### Calculated volume per atom, effective electron mass and band gap of crystals that contain caesium

Below are the volume per atom, effective electron mass and band gap of 7 crystals that contain caesium. All values come from calculations with PBEsol+D3(BJ) in GPAW.

| crystal | structure | volume per atom (Å³) | electron mass (mₑ) | band gap (eV) |
|---|---|---|---|---|
| CsKNaAlH6 | F-43m | 13.4 | 0.4 | 2.31 |
| Cs2AgSbCl6 | Fm-3m | 28.4 | 0.4 | 1.02 |
| Cs2BrCl | P4/mmm | 34.0 | 0.5 | 4.73 |
| CsBa2PI2 | P-6m2 | 40.4 | 0.4 | 1.06 |
| CsBa2PCl2 | P-6m2 | 34.4 | 0.5 | 1.20 |
| CsSnAs | P6_3mc | 33.1 | 0.2 | 0.39 |
| CsBa2PBr2 | P-6m2 | 36.8 | 0.4 | 1.12 |

Crystals with a larger band gap mostly have a larger effective electron mass as well. An exception is CsKNaAlH6 against CsBa2PCl2: CsKNaAlH6 has the larger band gap of the two (2.31 eV against 1.20 eV), yet its effective electron mass of 0.4 mₑ is smaller than that of CsBa2PCl2 (0.5 mₑ).